Effective hole mass, mean nearest-neighbour distance and formation energy of crystals that contain silver

We calculated the effective hole mass, mean nearest-neighbour distance and formation energy of 6 crystals that contain silver with PBEsol, using VASP, and list them in the table.

| crystal | structure | hole mass (mₑ) | mean nearest-neighbour distance (Å) | formation energy (eV/atom) |
|---|---|---|---|---|
| YAgF4 | R-3m | 3.64 | 2.265 | -3.0237 |
| HfAg2MoO6 | R-3 | 1.66 | 2.018 | -1.8613 |
| Ag5PS4I2 | Amm2 | 0.90 | 2.364 | -0.2195 |
| Y3AgTeSeS3 | P-6 | 0.78 | 2.548 | -1.1543 |
| InAgCl2 | R-3m | 0.53 | 2.823 | -0.5778 |
| CsAgPb2Br6 | P4/mmm | 0.37 | 3.089 | -0.8470 |

The mean nearest-neighbour distance ranges from 2.018 Å for HfAg2MoO6 up to 3.089 Å for CsAgPb2Br6. On the whole, the effective hole mass is smaller where the mean nearest-neighbour distance is larger, although the rule is not strict. One exception is YAgF4, which has a larger mean nearest-neighbour distance than HfAg2MoO6 (2.265 Å against 2.018 Å) but a larger effective hole mass (3.64 mₑ against 1.66 mₑ).